### Results of a calculation of minimum direct gap, volume per atom and density for crystals of two elements

We calculated the minimum direct gap, volume per atom and density of 7 crystals of two elements with PBEsol as implemented in VASP, and the table that follows reports the values obtained. No calculation was needed for the mean atomic mass, which is obtained directly from the chemical formula.

```
crystal  structure  minimum direct gap (eV)  volume per atom (Å³)  density (g/cm³)  mean atomic mass (u)
Al2Te3          Cc                      1.3                  31.3            4.641                    87
Te4Se5          P1                      0.2                  27.6            6.041                   101
KN3         P4/mmm                      3.5                  17.1            1.972                    20
As2O3         Pccn                      2.9                  15.5            4.242                    40
CsBr      P6_3/mmc                      4.2                  57.7            3.060                   106
SnO2          Imma                      1.8                  21.7            3.850                    50
InF3          R-3c                      4.2                  15.0            4.750                    43
```

At the upper end of the volume per atom values stands CsBr with 57.7 Å³, and at the lower end stands InF3 with 15.0 Å³. A general tendency emerges from the data, in that a higher mean atomic mass is usually found in crystals with a larger volume per atom. Not all crystals follow the trend, as KN3 and InF3 show. The volume per atom is larger for KN3 (17.1 Å³ versus 15.0 Å³), but the mean atomic mass of KN3, 20 u, is lower than that of InF3, 43 u.